# Results for sulfur vacancies: outward shift of the neighbours and maximum shift of a host atom

For 10 sulfur vacancies I calculated the outward shift of the neighbours and maximum shift of a host atom with MACE-MPA-0, using MACE. The results are in the table.

| crystal | crystal structure | defect | mean outward shift of neighbours (Å) | max. shift of a host atom (Å) |
|---|---|---|---|---|
| Zn3Cd3SeS5 | P3m1 | S vacancy (site 3 of 5), cell of 35 atoms | 0.06 | 0.74 |
| ZrSeS | – | S vacancy (site 2 of 3), sheet, cell of 23 atoms | 0.36 | 0.37 |
| Cd8SeS7 | Cmmm | S vacancy (site 2 of 3), cell of 31 atoms | 0.13 | 0.18 |
| RbYS2 | R-3m | S vacancy, cell of 27 atoms | 0.21 | 0.21 |
| TiWCS | P-6m2 | S vacancy (next to 6 W), cell of 31 atoms | -0.01 | 0.05 |
| Mo3Se2S4 | – | S vacancy (site 2 of 4), sheet, cell of 26 atoms | 0.05 | 0.06 |
| HfSeS | – | S vacancy, sheet, cell of 35 atoms | 0.38 | 0.38 |
| Zn3Hg2S5 | R3m | S vacancy (site 3 of 5), cell of 29 atoms | -0.24 | 0.63 |
| Zn6SeS5 | Cm | S vacancy (site 4 of 5), cell of 23 atoms | -0.07 | 0.76 |
| Ga4TeSeS2 | – | S vacancy (site 1 of 2), sheet, cell of 31 atoms | -0.31 | 0.35 |

The maximum shift of a host atom did not follow the outward shift of the neighbours in any clear way here.